### Table of gap between filled and empty levels and maximum atomic spin moment for point defects in crystals that contain oxygen

Listed are 8 point defects in crystals that contain oxygen with their gap between filled and empty levels and maximum atomic spin moment, as calculated with PBE in GPAW. The calculations use structures relaxed earlier with PBEsol.

<table>
<tr><th>crystal</th><th>crystal structure</th><th>defect</th><th>gap between filled and empty levels (eV)</th><th>max. spin moment of an atom (μB)</th></tr>
<tr><td>SrCu2O2</td><td>I4_1/amd</td><td>25% Co</td><td>0.457</td><td>1.7</td></tr>
<tr><td>Zn2GeO4</td><td>I-42d</td><td>Ge vacancy, cell of 27 atoms</td><td>0.217</td><td>0.5</td></tr>
<tr><td>SiO2</td><td>P4_12_12</td><td>B-doped, cell of 24 atoms</td><td>0.165</td><td>0.1</td></tr>
<tr><td>In2PO5</td><td>P-1</td><td>As-doped, cell of 32 atoms</td><td>0.149</td><td>0.2</td></tr>
<tr><td>HfTiO4</td><td>Cm</td><td>25% Nb</td><td>0.083</td><td>0.3</td></tr>
<tr><td>WMoO6</td><td>P4mm</td><td>16.7% N</td><td>0.000</td><td>0.2</td></tr>
<tr><td>Ga3InO6</td><td>R3</td><td>16.7% Zn</td><td>0.000</td><td>0.1</td></tr>
<tr><td>AlInO3</td><td>R3c</td><td>Zn-doped, cell of 40 atoms</td><td>0.000</td><td>0.1</td></tr>
</table>

A larger gap between filled and empty levels tends to go with a larger maximum atomic spin moment. Although the gap between filled and empty levels of B-doped SiO2 is larger than that of WMoO6 with 16.7% N (0.165 eV against 0.000 eV), its maximum atomic spin moment is smaller (0.1 μB against 0.2 μB). The mean gap between filled and empty levels is 0.050 eV for the 3 crystals that contain indium and 0.184 eV for the remainder.